Using PET-OMat-S as implemented in UPET, we computed the density and mean nearest-neighbour distance of 10 crystals of space group P6/mmm that contain boron, and the table shows them side by side. One column stands apart: the mean atomic mass follows from the composition, not from the calculations.

| crystal | density (g/cm³) | mean atomic mass (u) | mean nearest-neighbour distance (Å) |
|---|---|---|---|
| MgB2 | 2.64 | 15 | 2.019 |
| TiB2 | 4.49 | 23 | 1.962 |
| VB2 | 5.11 | 24 | 1.920 |
| ZrB2 | 6.07 | 38 | 2.071 |
| NbB2 | 6.78 | 38 | 2.018 |
| ZrCo3B2 | 7.77 | 48 | 2.188 |
| ErCo3B2 | 9.42 | 61 | 2.213 |
| TaB2 | 12.17 | 68 | 2.009 |
| DyIr3B2 | 15.55 | 127 | 2.375 |
| LuIr3B2 | 16.02 | 129 | 2.366 |

At the top stands LuIr3B2, whose density of 16.02 g/cm³ is the highest in the table. At the other end lies MgB2, at 2.64 g/cm³. Where the density is higher, the mean atomic mass is usually higher too. Mean atomic mass divided by volume per atom gives the density. If the mass is in u and the volume in Å³, a factor of 1.6605 turns the result into g/cm³.